Net spin moment per atom, volume per atom and formation energy for crystals of three elements

I ran PBE calculations in VASP 6.6.1 for 11 crystals of three elements, and the table gives the resulting net spin moment per atom, volume per atom and formation energy. The mean atomic mass requires no calculation beyond the formula itself.

| crystal | net moment per atom (μB) | volume per atom (Å³) | formation energy (eV/atom) | mean atomic mass (u) |
|---|---|---|---|---|
| La3Ni2Ge3 (Cmcm) | 0.000 | 22.1 | −0.725 | 94 |
| Ta2Co3Si (P6_3/mmc) | 0.000 | 12.8 | −0.501 | 94 |
| Co23B3C3 (R3m) | 0.958 | 9.6 | −0.020 | 49 |
| Fe3Ni3Pt (R3m) | 1.462 | 12.2 | 0.009 | 77 |
| YFeO3 (cubic perovskite) | 0.527 | 10.8 | −2.197 | 39 |
| Ga2NiSe4 (I-42m) | 0.270 | 24.3 | −0.417 | 73 |
| NiAgPt2 (P4/mmm) | 0.257 | 15.0 | 0.063 | 139 |
| V3AlFe12 (P-6m2) | 1.083 | 11.6 | −0.045 | 53 |
| Fe6TeSe5 (R32) | 0.000 | 17.7 | −0.152 | 71 |
| La2Co12P7 (P-6) | 0.251 | 12.5 | −0.738 | 57 |
| Ti5VSn3 (P6_3/mcm) | 0.000 | 18.1 | −0.279 | 72 |

For the 4 crystals that contain iron, the net spin moment per atom averages 0.768 μB. The remaining crystals average 0.248 μB. The volume per atom and the net spin moment per atom broadly move in opposite directions. Crystals with a larger volume per atom mostly have a smaller net spin moment per atom. This does not hold for Ga2NiSe4 and Ta2Co3Si. Although the volume per atom of Ga2NiSe4 is larger (24.3 Å³ compared with 12.8 Å³), its net spin moment per atom is larger (0.270 μB compared with 0.000 μB).